### Volume per atom, transverse speed of sound and bulk modulus of crystals that contain tantalum

For 7 crystals that contain tantalum, the table gives the volume per atom, transverse speed of sound and bulk modulus. The calculations used PET-MAD-S 1.6 as implemented in UPET. The column for mean atomic mass is derived from the formula alone.

```
crystal    structure  volume per atom (Å³)  mean atomic mass (u)  transverse speed of sound (km/s)  bulk modulus (GPa)
TaWMo2       Heusler                16.287                 139.2                              2.61                 200
TaWMo2As6         Cm                18.129                 100.6                              2.75                  98
Ta3NbP4           C2                15.777                  95.0                              3.15                 168
Ta2W2CN3        Fmm2                10.574                  98.0                              3.42                 283
TaN          WC type                10.736                  97.5                              3.83                 261
TaNb2VN4        Pmm2                10.337                  59.2                              4.81                 299
TaV2B6          R-3m                 8.230                  38.6                              5.41                 241
```

The volume per atom tends to fall as the transverse speed of sound rises. Compare TaWMo2As6 and TaWMo2. The transverse speed of sound is 2.75 km/s for TaWMo2As6 and 2.61 km/s for TaWMo2. The volume per atom of TaWMo2As6, 18.129 Å³, is nevertheless larger than that of TaWMo2, 16.287 Å³. Crystals that contain tungsten (3 of them) have a mean transverse speed of sound of 2.93 km/s, compared with 4.30 km/s for the others.